Lattice parameter c, volume per atom and band gap for a set of crystals of space group P-4m2 that contain sulfur

Calculations with PBE+D4, performed in CP2K 2026.2, provide the lattice parameter c, volume per atom and band gap of the 7 crystals of space group P-4m2 that contain sulfur gathered in the following table.

```
crystal  c (Å)  volume per atom (Å³)  band gap (eV)
Zn2SeS   5.533                21.177            1.6
CdZnS2   5.724                22.366            1.4
ZnHgS2   5.749                22.619            0.5
MgHgS2   5.700                24.429            1.1
Mg2SeS   5.792                24.705            2.6
CdHgS2   5.881                25.726            0.3
Hg2SeS   6.070                27.935            0.0
```

A larger volume per atom generally goes along with a larger lattice parameter c in this set. An example of an exception is provided by MgHgS2 and CdZnS2. The volume per atom is larger for MgHgS2 (24.429 Å³) than for CdZnS2 (22.366 Å³), but the lattice parameter c is smaller for MgHgS2, at 5.700 Å against 5.724 Å.

Calculations with PBE+D4 generally underestimate band gaps relative to measurement.